Table of density, volume per atom and formation energy for crystals of space group Cm

The density, volume per atom and formation energy shown here for 16 crystals of space group Cm are calculated values. SevenNet was used, with SevenNet-0 as the method.

| crystal | density (g/cm³) | volume per atom (Å³) | formation energy (eV/atom) |
|---|---|---|---|
| NaLi7O4 | 2.0 | 9.2 | -1.718 |
| CaMg2CdS4 | 2.7 | 25.7 | -1.320 |
| Ti4SN4O | 2.9 | 17.2 | -1.569 |
| Al12Sb2AsP9 | 2.9 | 22.2 | -0.527 |
| Si5C7 | 3.2 | 9.7 | 0.458 |
| Si3Sn | 3.6 | 23.3 | 0.118 |
| SiGe | 3.8 | 21.9 | -0.014 |
| CaMg2CdTe4 | 3.9 | 37.5 | -0.917 |
| GeSnSb4S8 | 4.1 | 27.4 | -0.217 |
| ScAlN2 | 4.1 | 10.2 | -1.504 |
| Si7Ge4Pb | 4.1 | 23.2 | 0.122 |
| MgZnTe2 | 4.5 | 31.9 | -0.695 |
| La2SiGeO7 | 4.7 | 15.6 | -2.924 |
| Ga6As5P | 4.9 | 23.2 | -0.361 |
| AlGaIn6N8 | 6.3 | 14.8 | -0.164 |
| Co4Cu | 8.9 | 11.1 | 0.071 |

No clear relation between formation energy and volume per atom is seen in this table. The largest volume per atom in the table is found for CaMg2CdTe4 (37.5 Å³), the smallest for NaLi7O4 (9.2 Å³). The mean volume per atom is 31.7 Å³ for the 3 crystals that contain magnesium and 17.6 Å³ for all others. It should be kept in mind that some of these crystals exist only on paper. Calculations of this kind do not establish whether they can be made.